Crystals of two elements and their density of states near the Fermi level and Fermi velocity

We calculated the density of states near the Fermi level and Fermi velocity of 13 crystals of two elements with revPBE+SOC in FLEUR. The results are collected in the table below. The crystal structures were relaxed beforehand with a different method, PBE. Only the mean atomic mass does not come from the calculations. It is computed from the formula.

| crystal | structure | mean atomic mass (u) | DOS within 0.2 eV of the Fermi level (states/eV per atom) | mean Fermi velocity (×10⁵ m/s) |
|---|---|---|---|---|
| ZrN | rock salt | 53 | 0.3 | 9.930 |
| MoP | WC type | 63 | 0.4 | 6.012 |
| Al2Pt | antifluorite | 83 | 0.4 | 9.483 |
| InNi | CsCl type | 87 | 0.5 | 7.309 |
| NbRu | P4/mmm | 97 | 1.2 | 4.424 |
| RuMo | P4/mmm | 99 | 1.1 | 5.838 |
| InAg | CsCl type | 111 | 0.4 | 12.057 |
| TaRu | P4/mmm | 141 | 1.0 | 4.712 |
| In2Pt | antifluorite | 142 | 0.4 | 10.518 |
| PtSn2 | fluorite | 144 | 0.4 | 8.375 |
| InAu | CsCl type | 156 | 0.4 | 10.927 |
| Hf2Cd | I4/mmm | 156 | 0.7 | 3.210 |
| PtW | P4/mmm | 189 | 0.7 | 4.390 |

In general, the density of states near the Fermi level is lower where the Fermi velocity is higher, although there are exceptions. Compare InAg and ZrN. InAg has the higher Fermi velocity, 12.057 ×10⁵ m/s against 9.930 ×10⁵ m/s. Its density of states near the Fermi level, however, is higher: 0.4 states/eV per atom against 0.3 states/eV per atom. The tendency also fails for RuMo and Hf2Cd. RuMo has the higher Fermi velocity of the two (5.838 ×10⁵ m/s and 3.210 ×10⁵ m/s), yet the density of states near the Fermi level of RuMo, 1.1 states/eV per atom, is higher than the 0.7 states/eV per atom of Hf2Cd. Averaged over the 4 crystals that contain indium, the Fermi velocity is 10.203 ×10⁵ m/s. Averaged over the rest, it is 6.264 ×10⁵ m/s. The highest Fermi velocity in the table belongs to InAg (12.057 ×10⁵ m/s), and the lowest to Hf2Cd (3.210 ×10⁵ m/s). NbRu and PtW have nearly the same Fermi velocity (4.424 ×10⁵ m/s and 4.390 ×10⁵ m/s), but clearly different densities of states near the Fermi level (1.2 states/eV per atom and 0.7 states/eV per atom).